The table lists the calculated volume per atom, elastic constant C11, Poisson's ratio and transverse speed of sound of 12 crystals of two elements. All values were obtained with PET-OMat-S in UPET 0.3.1.

```
crystal     structure  volume per atom (Å³)  C11 (GPa)  Poisson's ratio  transverse speed of sound (km/s)
Al2Fe          I4/mmm                  12.8        228           0.2195                               4.5
GaN         rock salt                   9.8        308           0.2405                               4.3
TiPt3      Cu3Au type                  15.3        324           0.3039                               2.5
LaZn        CsCl type                  26.6         53           0.3216                               1.7
ScPd3      Cu3Au type                  16.1        178           0.3370                               2.3
Cu3Ru          P4/mmm                  12.4        242           0.3602                               2.3
Ta6V7            R-3m                  15.8        246           0.3681                               2.1
Al7Ag           Fm-3m                  16.6        101           0.3687                               2.4
AgPt7           Fm-3m                  15.7        269           0.3854                               1.7
Ga2Au    antifluorite                  19.8         95           0.3959                               1.4
PdSe         P4_2/mmc                  22.6         98           0.4205                               1.4
Mo3Te           Fm-3m                  16.9        209           0.4317                               1.6
```

In general, a higher Poisson's ratio is accompanied by a lower transverse speed of sound. An exception to this trend is Al7Ag: its Poisson's ratio is higher than that of LaZn (0.3687 vs 0.3216), yet its transverse speed of sound is higher (2.4 km/s vs 1.7 km/s).